Runs in UPET with PET-OMat-S gave the Poisson's ratio and volume per atom of the 13 crystals of space group R3m that contain carbon listed in the table.

```
crystal     Poisson's ratio  volume per atom (Å³)
Ti3VWC5              0.2280                 10.00
Ti2NbMoC4            0.2481                 10.56
VSi4C5               0.2410                 10.72
Hf2Ti3C2N3           0.2277                 10.78
VAlC2                0.3464                 11.99
Zr2Hf3CN4            0.2508                 12.04
VGaC2                0.3558                 12.26
VInC2                0.3605                 14.11
HfAlSiC              0.3442                 14.49
HfTaSiC              0.3891                 14.83
VTlC2                0.3303                 14.84
Si2Ge3Sn2C           0.3752                 22.59
CdSiTeC              0.3341                 22.81
```

The table showed a tendency for the Poisson's ratio to be higher in crystals whose volume per atom was larger. VTlC2 and VGaC2 were one exception. Although VTlC2 had the larger volume per atom (14.84 Å³, against 12.26 Å³ for VGaC2), its Poisson's ratio of 0.3303 was lower than the 0.3558 of VGaC2. Another exception was found for CdSiTeC and VInC2. CdSiTeC showed a larger volume per atom than VInC2, 22.81 Å³ against 14.11 Å³, while its Poisson's ratio was lower, 0.3341 against 0.3605. Mean Poisson's ratio: 0.2346 for the 3 crystals that contain titanium, 0.3327 for the others.